This table gives maximum gap near the Fermi level and defect formation energy for 10 point defects in crystals that contain germanium. The values are not measured. They were calculated with r2SCAN, using the unnamed plane-wave code.

```
crystal,crystal structure,defect,max. gap near the Fermi level (eV),defect formation energy (eV)
K2Ge2Pb2O7,P-3,"O vacancy (2-fold site), cell of 25 atoms",3.35,3.72
Zn4SiGeO8,I-4,"O vacancy (next to 1 Si), cell of 41 atoms",2.73,5.38
GeS,–,"Ge vacancy, sheet, cell of 31 atoms",1.95,1.39
GeSnO4,Cmmm,"Ge-on-Sn antisite, cell of 24 atoms",1.54,0.31
Si2Ge3SnN8,Pm,"Ge vacancy (site 3 of 3), cell of 27 atoms",1.14,9.00
CuIrGeS4,Imma,"Cu vacancy, cell of 27 atoms",0.93,1.21
Si3Ge4Sn,P-43m,"Si-on-Ge antisite, cell of 32 atoms",0.50,0.05
BeCu2GeTe4,I-4,"Ge interstitial, cell of 41 atoms",0.43,2.14
Si5Ge7Sn2,Imm2,"Ge-on-Sn antisite, cell of 28 atoms",0.38,-0.18
Si5Ge4Sn,Imm2,"Si-on-Sn antisite, cell of 50 atoms",0.36,-0.40
```

The table shows a tendency for the maximum gap near the Fermi level to increase with the defect formation energy. Some crystals do not fit this tendency. Compare the Ge interstitial in BeCu2GeTe4 and the Ge-on-Sn antisite in GeSnO4. The Ge interstitial in BeCu2GeTe4 has the higher defect formation energy, 2.14 eV against 0.31 eV. Its maximum gap near the Fermi level, however, is smaller: 0.43 eV against 1.54 eV. The Ge vacancy in Si2Ge3SnN8 and the O vacancy in K2Ge2Pb2O7 break the tendency too. The defect formation energy of the Ge vacancy in Si2Ge3SnN8 is higher, at 9.00 eV compared with 3.72 eV for the O vacancy in K2Ge2Pb2O7, but its maximum gap near the Fermi level is smaller, at 1.14 eV compared with 3.35 eV. The Ge vacancy in Si2Ge3SnN8 has the highest defect formation energy, 9.00 eV. The Si-on-Sn antisite in Si5Ge4Sn has the lowest, −0.40 eV. Defect energies in this section are for neutral defects, with atoms exchanged with the pure elements.